# Table of formation energy, isotopically pure lattice thermal conductivity at 300 K and density for crystals of three elements

We calculated the formation energy, isotopically pure lattice thermal conductivity at 300 K and density of 8 crystals of three elements with PET-MAD-S 1.6, using UPET 0.3.1. The table collects the results. The mean atomic mass is not a calculated result. It follows from the formula.

```
crystal          mean atomic mass (u)  formation energy (eV/atom)  lattice thermal conductivity at 300 K, single isotopes (W/(m K))  density (g/cm³)
TiSnC2 (P-4m2)                   47.6                      0.2301                                                              84.1            5.409
GaIn2P3 (I-4m2)                  65.4                     −0.4004                                                              42.1            4.562
GaIn2P3 (P3m1)                   65.4                     −0.3909                                                              37.2            4.545
Ga2In3P5 (Imm2)                  63.9                     −0.4128                                                              36.0            4.533
InBN2 (P-4m2)                    38.4                     −0.0877                                                              30.8            6.413
Ga5As3P2 (R3m)                   63.5                     −0.4645                                                              30.7            4.851
Ga4Sb3As (Amm2)                  89.9                     −0.2676                                                              22.5            5.456
GaIn3As4 (Pmm2)                  89.2                     −0.3847                                                              15.3            5.498
```

Crystals with a higher density mostly have a higher formation energy too. Compare Ga5As3P2 and GaIn2P3 (P3m1). The density of Ga5As3P2 is higher, 4.851 g/cm³ against 4.545 g/cm³, but its formation energy is lower: −0.4645 eV/atom against −0.3909 eV/atom. Compare GaIn3As4 with TiSnC2 as well. The density is higher for GaIn3As4 (5.498 g/cm³) than for TiSnC2 (5.409 g/cm³), and still the formation energy of GaIn3As4 is lower: −0.3847 eV/atom against 0.2301 eV/atom. TiSnC2 and Ga4Sb3As have nearly the same density, 5.409 g/cm³ and 5.456 g/cm³, but clearly different formation energies: 0.2301 eV/atom against −0.2676 eV/atom.